Table: mean nearest-neighbour distance and density for crystals of space group Cc

For 15 crystals of space group Cc we calculated the mean nearest-neighbour distance and density with PET-OMat-S+D3(BJ) in UPET, and the results are in the table below. The mean atomic mass column is taken from the formula rather than from the calculations. These results don't settle whether each crystal can be made. Some of them have only ever existed on paper.

```
crystal      mean atomic mass (u)  mean nearest-neighbour distance (Å)  density (g/cm³)
Ga4BiSb3                   106.64                                2.664             5.97
BaSbCl                      98.18                                2.930             4.44
Al2Te3                      87.35                                2.596             4.67
Sc2Al2GaSb5                 82.24                                2.693             4.39
Ga2Se3                      75.27                                2.400             5.10
Ga3As2P                     65.00                                2.394             4.91
Cd4GeS6                     64.97                                2.389             4.63
GaCuSeS                     61.08                                2.308             5.08
Al2Se3                      58.18                                2.366             3.97
Al2GaAs3                    58.08                                2.455             4.22
SiGe5P8                     45.64                                2.296             3.66
ZnInSiN3                    41.72                                1.851             5.82
Al2GaP3                     36.10                                2.358             2.96
MgZn3O4                     35.56                                1.980             4.89
VPO5                        23.13                                1.562             3.24
```

BaSbCl comes out with the largest mean nearest-neighbour distance, at 2.930 Å, while VPO5 has the smallest mean nearest-neighbour distance, at 1.562 Å. There is a rough trend that the mean nearest-neighbour distance is larger where the mean atomic mass is higher. The trend breaks for Cd4GeS6 and Al2GaAs3. Cd4GeS6 has a mean atomic mass of 64.97 u and Al2GaAs3 one of 58.08 u, yet the mean nearest-neighbour distance is 2.389 Å for Cd4GeS6 and 2.455 Å for Al2GaAs3, so smaller for Cd4GeS6. We see this again for SiGe5P8 compared with Al2GaP3: the mean atomic mass is 45.64 u for SiGe5P8 and 36.10 u for Al2GaP3, so SiGe5P8 has the higher mean atomic mass, but the mean nearest-neighbour distance of SiGe5P8 is smaller at 2.296 Å versus 2.358 Å.